Below are Poisson's ratio, Young's modulus and formation energy for 11 crystals of space group Cm. All numbers come from our own PET-OMat-S calculations in UPET 0.3.1.

\begin{tabular}{lrrr}
\hline
crystal & Poisson's ratio & Young's modulus (GPa) & formation energy (eV/atom) \\
\hline
Ga4SbAs2P & 0.235 & 90.9 & -0.27 \\
CrW2MoN4 & 0.244 & 523.2 & -0.40 \\
SrCa5Li3Pt3 & 0.265 & 33.9 & -0.52 \\
Al6Sb3AsP2 & 0.269 & 81.6 & -0.30 \\
In4SbAsP2 & 0.275 & 63.9 & -0.17 \\
ZrTi2Nb2N5 & 0.291 & 329.1 & -1.44 \\
MgZnCd6Se5S3 & 0.344 & 45.9 & -0.72 \\
Cd6Te3SeS2 & 0.345 & 38.2 & -0.53 \\
Cd6SeS5 & 0.352 & 45.8 & -0.64 \\
Ge2BiSb3Te8 & 0.367 & 24.5 & 0.01 \\
In4NiAg6Au & 0.394 & 49.9 & -0.04 \\
\hline
\end{tabular}

The formation energy is highest for Ge2BiSb3Te8 (0.01 eV/atom) and lowest for ZrTi2Nb2N5 (-1.44 eV/atom). Comparing the formation energy with the Young's modulus across the table reveals no clear pattern. Averaged over the 4 crystals that contain antimony, the formation energy is -0.18 eV/atom, against -0.61 eV/atom for the rest.